### Effective electron mass, lattice parameter a and lattice parameter b of crystals of space group P2 that contain oxygen from calculation

For 9 crystals of space group P2 that contain oxygen I calculated the effective electron mass, lattice parameter a and lattice parameter b with PBE, running the calculations in GPAW. The results are in the table that follows. The column for mean atomic mass needs no calculation. It follows from the formula of each crystal.

```
crystal	electron mass (mₑ)	a (Å)	b (Å)	mean atomic mass (u)
Na6BiSbO8	0.430	5.629	6.7301	37
ZrHf2TiO8	0.956	5.609	5.6150	52
ZrHfTi2O8	0.766	5.518	5.5314	41
SiGeSnO6	0.476	5.420	6.0544	35
Y2TaSbO8	1.000	5.154	5.5931	51
MgCdW2O8	2.242	4.898	5.8845	53
TiSiCO6	2.561	4.794	5.5770	20
SiGe2PbO8	0.170	4.529	5.4937	42
SiGe2SnO8	0.226	4.443	5.4252	35
```

A larger lattice parameter b usually goes with a larger lattice parameter a here. The tendency does not hold for MgCdW2O8 and ZrHfTi2O8. The lattice parameter b of MgCdW2O8 is 5.8845 Å and that of ZrHfTi2O8 is 5.5314 Å, but the lattice parameter a of MgCdW2O8, 4.898 Å, is smaller than the 5.518 Å of ZrHfTi2O8. The same kind of exception occurs with SiGeSnO6 and ZrHf2TiO8. Although SiGeSnO6 has a larger lattice parameter b (6.0544 Å, versus 5.6150 Å for ZrHf2TiO8), its lattice parameter a is smaller, namely 5.420 Å versus 5.609 Å. I find the largest lattice parameter b for Na6BiSbO8, 6.7301 Å, and the smallest for SiGe2SnO8, 5.4252 Å.